So what we're looking at is formation energy, band gap and volume per atom for 18 crystals of three elements, all calculated with SCAN+rVV10 in VASP.

| crystal | structure | formation energy (eV/atom) | band gap (eV) | volume per atom (Å³) |
|---|---|---|---|---|
| CoSnPb | Ima2 | 0.23 | 0.00 | 18.936 |
| CdSnAs2 | I-42d | -0.12 | 0.00 | 28.004 |
| AuPd2Sn | P4/mmm | -0.34 | 0.00 | 16.516 |
| Cd4Te3S | P-43m | -0.50 | 0.86 | 31.869 |
| Pt3Te4Se2 | R3 | -0.50 | 0.00 | 22.973 |
| ZrSn3Se8 | P-3m1 | -0.60 | 0.36 | 26.427 |
| PdSnS | Pca2_1 | -0.62 | 0.33 | 19.221 |
| MgPt2W | P4/mmm | -0.66 | 0.00 | 14.872 |
| Ti5NbC3 | P31m | -0.72 | 0.00 | 13.203 |
| LiTaSe3 | R3c | -0.86 | 1.01 | 21.753 |
| TiPdSi | P-62m | -0.91 | 0.00 | 14.486 |
| Be2SeS | P-4m2 | -1.11 | 2.91 | 15.622 |
| IrRuO4 | Cmmm | -1.14 | 0.00 | 10.440 |
| MgTiPt2 | P4/mmm | -1.15 | 0.00 | 14.862 |
| Hf2CN4 | P-3m1 | -1.40 | 2.80 | 12.005 |
| LaInO3 | R-3c | -2.87 | 3.60 | 13.949 |
| LaGaO3 | R-3c | -3.09 | 4.37 | 11.736 |
| LaVO4 | I4_1/amd | -3.39 | 3.40 | 15.013 |

A crystal with a higher formation energy here usually also has a larger volume per atom, though it isn't a strict rule. If you compare Ti5NbC3 with LaVO4, it goes against the trend. Ti5NbC3 has the higher formation energy (-0.72 eV/atom against -3.39 eV/atom), and still its volume per atom (13.203 Å³) is smaller than that of LaVO4 (15.013 Å³). Another case of the same kind is CoSnPb next to ZrSn3Se8. Here CoSnPb sits at 0.23 eV/atom in formation energy and ZrSn3Se8 at -0.60 eV/atom, so CoSnPb is the one whose formation energy is higher. Even so, CoSnPb has a volume per atom of 18.936 Å³, which is smaller than the 26.427 Å³ of ZrSn3Se8. The volume per atom spans from 10.440 Å³ for IrRuO4 up to 31.869 Å³ for Cd4Te3S. For the volume per atom, the 4 crystals that contain oxygen give a mean of 12.784 Å³, and all the others a mean of 19.339 Å³.